Table of formation energies for crystals that contain tantalum

The table lists the formation energies of 10 crystals that contain tantalum, as calculated with PBEsol in VASP 6.6.1. Values of the mean atomic mass derive from the formula rather than from the calculations.

| crystal | structure | formation energy (eV/atom) | mean atomic mass (u) |
|---|---|---|---|
| TaW7 | P2/m | -0.0457 | 183 |
| TaMoN2 | P4/mmm | -0.6952 | 76 |
| HfTa3CN3 | Amm2 | -1.2256 | 97 |
| RbLiTa2O6 | P4/mmm | -2.6569 | 55 |
| Ta4WMoC2N4 | Cm | -0.9591 | 90 |
| HfTaPb2O6 | Fm-3m | -2.3794 | 87 |
| KLaTa2O6 | Fm-3m | -2.8790 | 64 |
| Zr2TaMoB8 | Pmmm | -0.8106 | 45 |
| Ta3Mo3N4 | P4mm | -0.9005 | 89 |
| TiTa2Nb3C6 | Pm | -0.7223 | 63 |

No systematic connection between the mean atomic mass and the formation energy can be made out from the values listed. A similar mean atomic mass does not imply a similar formation energy: KLaTa2O6 and TiTa2Nb3C6 have 64 u and 63 u but -2.8790 eV/atom and -0.7223 eV/atom.